Calculations with LDA in SIESTA 5.4.2 gave the density of states near the Fermi level, degree of spin polarisation near the Fermi level and net spin moment per atom listed here for 7 crystals that contain vanadium. Before these calculations, all structures had been relaxed with PBE.

| crystal | structure | DOS within 0.2 eV of the Fermi level (states/eV per atom) | degree of spin polarisation (%) | net moment per atom (μB) |
|---|---|---|---|---|
| Zr2HfVN4 | P4mm | 0.55 | 33 | 0.17 |
| VCrS2O2 | Cmmm | 0.48 | 50 | 0.49 |
| VNCl | Cmmm | 0.50 | 52 | 0.15 |
| VPt3 | Cu3Au type | 1.15 | 74 | 0.31 |
| VO2 | P4_2/mnm | 0.56 | 79 | 0.33 |
| VCuS2 | P-3m1 | 1.02 | 81 | 0.46 |
| NbVO4 | Cmmm | 0.62 | 84 | 0.31 |

No clear connection between the degree of spin polarisation near the Fermi level and the net spin moment per atom appears in these data. At 0.49 μB, the net spin moment per atom of VCrS2O2 is the largest in the table. The smallest is that of VNCl, at 0.15 μB.